Results for crystals of three elements: band gaps

With VASP, the band gaps were computed at the HSEsol level for 11 crystals of three elements, which are collected in the following table. These calculations were performed on structures that had already been relaxed at the PBE+D3(BJ) level. The mean atomic mass listed in the table follows from the formula of each crystal rather than from the computed results.

```
crystal           mean atomic mass (u)  band gap (eV)
Bi3SbTe6 (Cm)                    151.4            0.4
BiSbTe3 (P2_1/m)                 142.7            0.3
W2TeSe3 (Pmn2_1)                 122.0            1.3
Sb2Te2Se (R3m)                   115.5            0.3
CuAgI2 (P2_1/m)                  106.3            2.2
BiSbS3 (C2/m)                     85.4            1.0
SnSeS (C2/m)                      76.6            1.3
GaCuBr4 (C2/m)                    75.5            1.6
Sn2SeS3 (P2/m)                    68.8            1.5
TiBrN (Pmmn)                      47.3            1.5
ScAlO3 (P3m1)                     24.0            5.2
```

The average band gap differs between the 4 crystals that contain antimony (0.5 eV) and the rest of the table (2.1 eV). In general, a higher mean atomic mass goes with a smaller band gap in this table, although the relation does not hold for every pair. One deviation is found for CuAgI2 and Sn2SeS3. The mean atomic mass is 106.3 u for CuAgI2 and 68.8 u for Sn2SeS3, while the band gap is 2.2 eV and 1.5 eV, so the band gap of CuAgI2 is larger despite its higher mean atomic mass.